# Magnesium vacancies, calculated maximum gap near the Fermi level and defect formation energy

For 12 magnesium vacancies, the table lists maximum gap near the Fermi level and defect formation energy as calculated at the PBEsol level in VASP 6.6.1.

```
crystal      crystal structure                                      defect  max. gap near the Fermi level (eV)  defect formation energy (eV)
Mg3ZnO4                   R-3m  Mg vacancy (site 1 of 2), cell of 31 atoms                               3.192                           7.8
Mg3CdF8                   Pmmm  Mg vacancy (site 3 of 3), cell of 35 atoms                               4.831                          12.4
MgGeO3                     R-3                Mg vacancy, cell of 39 atoms                               3.729                           9.1
MgGeN2                    R-3m                Mg vacancy, cell of 27 atoms                               2.648                           5.2
MgCoO2                      Pc                Mg vacancy, cell of 31 atoms                               0.248                           4.3
Mg3Pb2As2O2             I4/mmm  Mg vacancy (4-fold site), cell of 35 atoms                               0.353                           5.3
MgCdF4                  P4/mmm                Mg vacancy, cell of 23 atoms                               4.139                          11.3
Mg4Si3SnN8                 P-4  Mg vacancy (site 3 of 3), cell of 31 atoms                               1.993                           6.0
MgZnO2                      C2  Mg vacancy (site 2 of 3), cell of 35 atoms                               1.591                           8.2
Mg2GeO4                   Imma  Mg vacancy (site 1 of 3), cell of 27 atoms                               3.212                           9.0
Mg2FeH6                  Fm-3m                Mg vacancy, cell of 35 atoms                               1.487                           4.5
MgSe3N                       –         Mg vacancy, sheet, cell of 29 atoms                               0.558                           3.1
```

The maximum gap near the Fermi level is largest for the Mg vacancy in Mg3CdF8 and smallest for the Mg vacancy in MgCoO2. Crystals with a larger maximum gap near the Fermi level mostly have a higher defect formation energy as well. The Mg vacancy in MgGeN2 goes against this. Its maximum gap near the Fermi level is larger than that of the Mg vacancy in MgZnO2 (2.648 eV against 1.591 eV), yet its defect formation energy is lower (5.2 eV against 8.2 eV).

The defects are neutral, and their energies are for atoms exchanged with the pure elements.